Calculated effective electron mass and minimum direct gap for crystals of four elements

Using GPAW at the RPBE level, we computed the effective electron mass and minimum direct gap of 15 crystals of four elements. The table collects these results. The structures used here were not relaxed with the same method: they had been relaxed with PBEsol beforehand. The mean atomic mass is included for comparison. It is taken from the formula and does not depend on the calculations.

\begin{tabular}{lrrr}
\hline
crystal & electron mass (mₑ) & minimum direct gap (eV) & mean atomic mass (u) \\
\hline
AlGa3In2N6 (P31m) & 0.1 & 1.4 & 45.8 \\
LiInAsCl (R3m) & 0.1 & 1.1 & 58.0 \\
Sc2AlGaO6 (P-6m2) & 0.6 & 3.5 & 28.3 \\
AlGaIn2O6 (P-6m2) & 0.2 & 2.3 & 42.2 \\
AlGa2InO6 (Cm) & 0.3 & 2.4 & 37.7 \\
SiGePbN4 (I2\_12\_12\_1) & 0.2 & 0.7 & 52.0 \\
ZrSi2GeO8 (I-4m2) & 0.4 & 1.6 & 29.0 \\
SiGeSnN4 (I2\_12\_12\_1) & 0.2 & 1.8 & 39.4 \\
ZnBeTeSe (P3m1) & 0.2 & 1.3 & 70.2 \\
YAlInN3 (P2\_1) & 0.4 & 2.3 & 45.5 \\
AlGaIn2O6 (R3) & 0.2 & 2.5 & 42.2 \\
NbAlSi2O8 (I-4m2) & 1.5 & 3.6 & 25.3 \\
YNbSi2O8 (I-4m2) & 2.3 & 2.9 & 30.5 \\
LiInH2F2 (R3m) & 0.5 & 3.0 & 27.0 \\
ScAl2B3N6 (P31m) & 0.8 & 3.7 & 17.9 \\
\hline
\end{tabular}

No crystal in the table exceeds ScAl2B3N6 in minimum direct gap (3.7 eV), and none falls below SiGePbN4 (0.7 eV). In most cases, the crystal with the larger minimum direct gap has the lower mean atomic mass. AlGaIn2O6 (R3) and ZrSi2GeO8 go against this. The minimum direct gap is larger for AlGaIn2O6 (R3) (2.5 eV) than for ZrSi2GeO8 (1.6 eV), whereas the mean atomic mass of AlGaIn2O6 (R3), 42.2 u, is higher than that of ZrSi2GeO8, 29.0 u. If we take only the 3 crystals that contain germanium, we find a mean minimum direct gap of 1.4 eV, compared with 2.5 eV for all others.